### Computed Young's modulus, volume per atom and Poisson's ratio of crystals of four elements

The table lists the Young's modulus, volume per atom and Poisson's ratio of 21 crystals of four elements, calculated with PET-OMat-S in UPET.

| crystal | Young's modulus (GPa) | volume per atom (Å³) | Poisson's ratio |
|---|---|---|---|
| CdPb4Te4Se (R3m) | 26 | 32.916 | 0.38 |
| Cs2AlAgBr6 (Fm-3m) | 16 | 32.694 | 0.38 |
| NaLiIn2Se4 (C222_1) | 21 | 30.784 | 0.36 |
| Ga5InSb5As (Cm) | 66 | 29.937 | 0.25 |
| Ga2InBSb4 (Pmm2) | 68 | 28.255 | 0.27 |
| ZrCu2PbSe4 (Pm) | 65 | 23.224 | 0.32 |
| Sr2Au3PdGe4 (Ibam) | 60 | 21.711 | 0.35 |
| Ag2AuPdSn2 (P4/nmm) | 41 | 20.106 | 0.42 |
| Al7As2P3N2 (Imm2) | 131 | 17.930 | 0.27 |
| Li4Zn4As3P (P-43m) | 119 | 17.216 | 0.19 |
| Co2PdPtGe4 (Pm) | 144 | 15.058 | 0.33 |
| MgZnC2N4 (I2_12_12_1) | 51 | 13.967 | 0.37 |
| HfCoNiSi2 (I-4m2) | 212 | 13.438 | 0.30 |
| Li3Be4AgP4 (I4mm) | 88 | 13.425 | 0.29 |
| CoNiPdPt (Pm) | 218 | 13.293 | 0.28 |
| CoNiSiGe (Pmc2_1) | 182 | 12.692 | 0.31 |
| MnFe2Ni5Ir4 (Pmmm) | 273 | 12.419 | 0.25 |
| TaCr2WN2 (P4mm) | 379 | 11.004 | 0.29 |
| HfMo2CN2 (P3m1) | 235 | 10.834 | 0.36 |
| Zr2WMo3N6 (P3m1) | 474 | 10.794 | 0.23 |
| ZrSi3Ge2N8 (R-3m) | 387 | 10.002 | 0.20 |

The Young's modulus and the volume per atom mostly move in opposite directions across the table. One exception is Ga5InSb5As compared with Ag2AuPdSn2. Its Young's modulus is higher (66 GPa against 41 GPa), while its volume per atom is larger (29.937 Å³ against 20.106 Å³). For the 3 crystals that contain zirconium, the Young's modulus averages 309 GPa. The rest average 129 GPa. Zr2WMo3N6 tops the table in Young's modulus with 474 GPa. Cs2AlAgBr6 sits at the bottom with 16 GPa. These calculations do not establish that every crystal here can be made. Some exist only on paper.